**Table of minimum direct gaps for crystals that contain silicon**

Please find below the minimum direct gaps of 15 crystals that contain silicon, which I calculated with MS2 in GPAW. The structures were not relaxed in these calculations but had been relaxed with PBEsol before. Unlike the other columns, the mean atomic mass is taken from the formula rather than from the calculations.

```
crystal   structure  minimum direct gap (eV)  mean atomic mass (u)
Ru2SiGe        P2_1                    0.391                    76
SiGe          P-3m1                    0.577                    50
HfSi4C5        P3m1                    1.175                    35
Si3SnC4       P-43m                    1.987                    31
SiSnC2        P-4m2                    2.223                    43
SnSiO4     I4_1/amd                    2.760                    35
SiGeO4         Cmmm                    3.494                    27
Si3Ge3N8        P-6                    3.596                    30
ZnSiN2       Pna2_1                    3.785                    30
ZrSiO4       P4/nbm                    3.910                    31
SiGeO4        F-43m                    4.378                    27
ZrSiO4     I4_1/amd                    5.387                    31
HfSiO4     I4_1/amd                    6.048                    45
SiO2         P3_121                    6.540                    20
SiO2         P3_221                    6.541                    20
```

There is a general tendency for the minimum direct gap to be smaller where the mean atomic mass is higher. This does not hold for HfSiO4 and SiGeO4 (Cmmm). The mean atomic mass of HfSiO4 is higher, at 45 u against 27 u, but its minimum direct gap is larger, at 6.048 eV against 3.494 eV. At 6.541 eV, the minimum direct gap of SiO2 (P3_221) is the largest in the table. That of Ru2SiGe, at 0.391 eV, is the smallest. The mean minimum direct gap is 4.882 eV for the 8 crystals that contain oxygen, against 1.962 eV for the rest.